For 11 crystals that contain bromine, the Young's modulus, effective electron mass and density were calculated with GFN1-xTB using tblite. The results are collected in the following table.

```
crystal     structure  Young's modulus (GPa)  electron mass (mₑ)  density (g/cm³)
Cu3BrCl2         Immm                     65               0.273            5.324
Cu3I2Br            Cm                     42               0.214            5.174
Cu3I2Br            Cc                     42               0.206            5.184
Cu2IBr         Pmc2_1                     39               0.229            5.103
Ag3IBr2         P-3m1                     32               0.491            6.394
Cu3AgBr4        P-43m                     26               0.428            4.918
Cu2HgBr4        I-42m                     19               0.390            5.415
CuAg3Br4        P-43m                     18               0.598            4.949
AgBr      zinc blende                     16               0.668            4.929
Ag4BrCl3        P-43m                     16               0.864            4.475
Ag4Br3Cl        P-43m                     15               0.737            4.787
```

- The data suggest an inverse link between effective electron mass and Young's modulus, in the sense that a lower Young's modulus is mostly found together with a larger effective electron mass.
- Against this tendency, Ag3IBr2 has a larger effective electron mass than Cu2HgBr4 (0.491 mₑ and 0.390 mₑ) but a higher Young's modulus (32 GPa and 19 GPa).
- The crystals Ag4BrCl3 and Cu3I2Br (Cc) mark the two ends of the range in effective electron mass, with 0.864 mₑ and 0.206 mₑ, respectively.